# Mean nearest-neighbour distance and surface energy of films that contain tungsten

Each row is one of 16 films that contain tungsten, with its mean nearest-neighbour distance and surface energy as calculated with PET-OMAD-S in UPET.

```
crystal         crystal structure    film  mean nearest-neighbour distance (Å)  surface energy (J/m²)
W2Mo(001)                    Fmmm   6.7 Å                               2.6629                  3.522
W3Mo2(100)                   C2/m   3.5 Å                               2.4948                  3.494
W2C(010)                     Pbcn  12.1 Å                               2.0834                  3.436
Ti2NbW3C6(010)               C2/m   4.6 Å                               2.0917                  3.158
NbW4(110)                  I4/mmm   4.5 Å                               2.5713                  3.124
Nb2WCN2(11-20)               P3m1   8.8 Å                               2.1114                  3.087
Rh3W(0001)               P6_3/mmc   8.8 Å                               2.5565                  2.409
TiWAsP(010)                  Imm2   5.0 Å                               2.4209                  2.405
TiWSi2(010)                 P-6m2   7.4 Å                               2.5066                  2.236
W2Si3Ge(010)                 Amm2   4.6 Å                               2.5271                  2.095
WMoSi3Ge(110)                P4mm   4.6 Å                               2.5159                  2.049
WMoSi2Ge2(110)               P4mm   4.6 Å                               2.5260                  1.913
W2MoSi6(001)                 C222  19.8 Å                               2.5156                  1.889
HfWO4(010)                   Pmmm  10.3 Å                               1.9626                  1.459
ZrWSi2Ge2(010)               Amm2   4.8 Å                               2.5661                  1.376
WPb2(0001)                 P6_222   7.6 Å                               2.8977                  0.629
```

There is no obvious connection in this table between the mean nearest-neighbour distance of a crystal and its surface energy. A pair worth pointing out is W3Mo2(100) and WMoSi2Ge2(110), whose mean nearest-neighbour distance is nearly equal at 2.4948 Å and 2.5260 Å while their surface energy clearly isn't, at 3.494 J/m² and 1.913 J/m². Nothing in the table has a mean nearest-neighbour distance above that of WPb2(0001), 2.8977 Å, or below that of HfWO4(010), 1.9626 Å.